# Minimum optical phonon frequency, elastic constant C44, elastic constant C12 and elastic constant C13 in crystals that contain copper, calculated values

The table holds 18 crystals that contain copper. It lists their minimum optical phonon frequency, elastic constant C44, elastic constant C12 and elastic constant C13. UPET was used to compute these with PET-OMat-S.

```
crystal,min. optical phonon at Γ (cm⁻¹),C44 (GPa),C12 (GPa),C13 (GPa)
Ni4CuAgSn2 (P4/mmm),56.49,83.0,67,138.9
NiCuRh (P3m1),106.09,70.7,128,104.4
CoNi2Cu (R3m),94.07,68.0,133,104.5
Ta7Cu6 (R-3m),67.33,66.7,151,122.7
HfCuN2 (I4_1/amd),80.92,63.6,184,125.6
CuPd2Sn (P-6m2),128.07,49.0,116,90.4
TiAl5Cu (P4/mmm),141.04,47.3,30,82.5
Cu3AgPt2 (P3m1),36.92,43.4,121,104.1
CuAgPt (P3m1),65.01,38.2,115,97.2
Mg6CuAu (P4/mmm),60.42,37.2,44,46.9
Al4NiCu3 (R3),99.74,29.6,111,109.5
InCuO2 (R-3m),125.90,25.1,65,89.5
La2CdCu (P4/mmm),64.84,22.7,37,35.6
CuGeTeSe (P4/mmm),-73.53,20.0,77,27.9
FeCuSeO (P3m1),46.92,12.8,125,57.9
Na2LiCuTe2 (P-6m2),47.01,11.3,28,12.6
CoCu3N (R3m),99.60,7.9,148,121.5
Ba2CuTeSe6 (I4/m),-55.10,7.1,69,11.4
```

The highest elastic constant C44 belongs to Ni4CuAgSn2, with 83.0 GPa. The lowest belongs to Ba2CuTeSe6, with 7.1 GPa. The elastic constant C44 mostly grows with the elastic constant C13. A few crystals may break this pattern. CoCu3N and TiAl5Cu go against this tendency. CoCu3N has the higher elastic constant C13, 121.5 GPa against 82.5 GPa. Yet its elastic constant C44 is lower, 7.9 GPa against 47.3 GPa. Compare also Al4NiCu3 with CuPd2Sn. The elastic constant C13 is higher for Al4NiCu3, at 109.5 GPa against 90.4 GPa. The elastic constant C44 does not follow. For Al4NiCu3 it is 29.6 GPa, and for CuPd2Sn it is 49.0 GPa, so it is lower for Al4NiCu3.

The table lists imaginary phonon frequencies as negative numbers. Any imaginary frequency means the structure is unstable as given.